Calculated elastic constant C12, transverse speed of sound and density of crystals that contain carbon

For 9 crystals that contain carbon, the table gives the elastic constant C12, transverse speed of sound and density as obtained from PBE calculations carried out with GPAW 26.7.0. The mean atomic mass in the table is not a result of the calculations but follows directly from the chemical formula.

```
crystal           C12 (GPa)  mean atomic mass (u)  transverse speed of sound (km/s)  density (g/cm³)
SiC (R-3m)               75                 20.05                               7.3              3.0
Si3C (P-4m2)             80                 24.07                               5.5              2.7
Si4SnC5 (P3m1)           92                 29.11                               6.0              4.2
Ca3CO (Pm-3m)            17                 29.65                               4.4              2.6
CrC (rock salt)         123                 32.00                               4.3              6.1
Ti3TaC4 (Pm-3m)         132                 46.57                               5.1              7.4
TaSiC2 (P3m1)           115                 58.26                               3.6              7.8
TaMo3C4 (Pm-3m)         162                 64.61                               4.1             10.1
WC (zinc blende)        231                 97.93                               1.6             12.6
```

On the whole, the transverse speed of sound is lower where the mean atomic mass is higher. Si4SnC5 and Si3C go against this trend. Si4SnC5 has the higher mean atomic mass of the two (29.11 u against 24.07 u), yet its transverse speed of sound, 6.0 km/s, is higher than that of Si3C, 5.5 km/s. The 4 crystals that contain silicon have a mean transverse speed of sound of 5.6 km/s, compared with 3.9 km/s for the rest. The transverse speed of sound ranges from 1.6 km/s for WC to 7.3 km/s for SiC.